Computed band gap and ionisation energy across films with (010) faces

Each of the 12 films with (010) faces in the table was calculated with LAK in VASP, and the columns give the resulting band gap and ionisation energy. A prior relaxation with r2SCAN provided the crystal structures for these calculations.

```
crystal          crystal structure    film  band gap (eV)  ionisation energy (eV)
BiSI(010)                     Pnma   4.2 Å           2.73                    6.66
PbSO3(010)                  P2_1/m   5.4 Å           3.74                    6.45
ZrHfO4(010)                   Pmmn   7.1 Å           4.09                    6.21
B4PN3(010)                      Cm   6.8 Å           1.84                    5.92
Ta2O5(010)                    Cmmm  13.1 Å           1.58                    5.90
MgCd2Te2Se(010)                 Cm  11.2 Å           2.27                    5.87
Cd3Te2Se(010)                 Imm2   6.7 Å           1.86                    5.62
Cd4PbS5(010)                  C2/m   7.8 Å           1.30                    5.28
Al2GaSb3(010)                 Imm2   6.5 Å           0.40                    4.93
Cd2Pb3Se5(010)                C2/m  12.0 Å           1.51                    4.84
Ge2BiSbTe5(010)                 Cm  12.1 Å           0.69                    4.55
HfO2(010)                   P2_1/c   7.7 Å           2.13                    4.02
```

Most crystals with a larger band gap also show a higher ionisation energy, although the pattern is not strict. HfO2(010) has a larger band gap than Cd4PbS5(010) (2.13 eV against 1.30 eV), yet its ionisation energy is lower: 4.02 eV against 5.28 eV.